Calculated band gaps (method r2SCAN, code VASP) are tabulated for 14 crystals of space group P-1. The crystal structures had been relaxed beforehand with PBEsol. Unlike the other columns, the mean atomic mass does not come from the calculations but from the formula.

| crystal | band gap (eV) | mean atomic mass (u) |
|---|---|---|
| Pt2Te3Se | 0.000 | 141.99 |
| Y6NiI10 | 0.524 | 109.48 |
| Ca4Zr3HfTe12 | 0.304 | 107.18 |
| Sn3Te2S2 | 0.000 | 96.49 |
| SiGeSn2Se8 | 0.000 | 80.83 |
| Ta4S5O5 | 0.000 | 68.86 |
| VW2MoSi8 | 0.000 | 61.60 |
| TaVS5 | 0.000 | 56.03 |
| ZnCd3Se4O12 | 3.815 | 45.52 |
| TaVO5 | 1.976 | 44.56 |
| Ca2MgBi2H4O10 | 1.840 | 36.13 |
| Ca2MgSb2H4O10 | 3.332 | 26.95 |
| Ca2MgAs2H4O10 | 4.668 | 22.02 |
| Ca2MgP2H4O10 | 6.355 | 17.39 |

In the series Ca2MgP2H4O10 6.355 eV, Ca2MgAs2H4O10 4.668 eV, Ca2MgSb2H4O10 3.332 eV, Ca2MgBi2H4O10 1.840 eV, one element moves down its group, and the band gap falls at each step. Band gap and mean atomic mass mostly move in opposite directions in this set. Y6NiI10 and VW2MoSi8 do not follow this: Y6NiI10 has the larger band gap (0.524 eV against 0.000 eV), but its mean atomic mass is higher (109.48 u against 61.60 u). A further exception: Ca4Zr3HfTe12 has the larger band gap (0.304 eV against 0.000 eV for TaVS5), yet its mean atomic mass is higher (107.18 u against 56.03 u). Of the entries, 4 contain magnesium. Their mean band gap is 4.049 eV, compared with 0.662 eV for the remainder.